# Calculated transverse speed of sound, elastic constant C44 and volume per atom of crystals of three elements

This memo reports the transverse speed of sound, elastic constant C44 and volume per atom of 6 crystals of three elements. All values were calculated with PBE+D3(BJ) using CP2K 2026.2.

```
crystal,transverse speed of sound (km/s),C44 (GPa),volume per atom (Å³)
B4PN3 (P-43m),9.063,310.63,7.28
MgCuSn (half-Heusler),2.728,46.85,19.91
CdSnAs2 (I-42d),2.020,30.65,28.62
LiAgS (half-Heusler),2.003,18.74,17.03
LiAgSe (half-Heusler),1.730,18.86,19.28
LiAgTe (half-Heusler),1.505,17.41,22.97
```

A tendency is apparent: where the elastic constant C44 is higher, the transverse speed of sound is usually higher as well. The tendency is not followed by LiAgSe and LiAgS. Here LiAgSe has the higher elastic constant C44, 18.86 GPa compared with 18.74 GPa, while its transverse speed of sound of 1.730 km/s is lower than the value of 2.003 km/s for LiAgS.

A monotonic decrease in transverse speed of sound is seen down the group in the series LiAgS 2.003 km/s, LiAgSe 1.730 km/s, LiAgTe 1.505 km/s. The transverse speed of sound ranges from 1.505 km/s for LiAgTe to 9.063 km/s for B4PN3.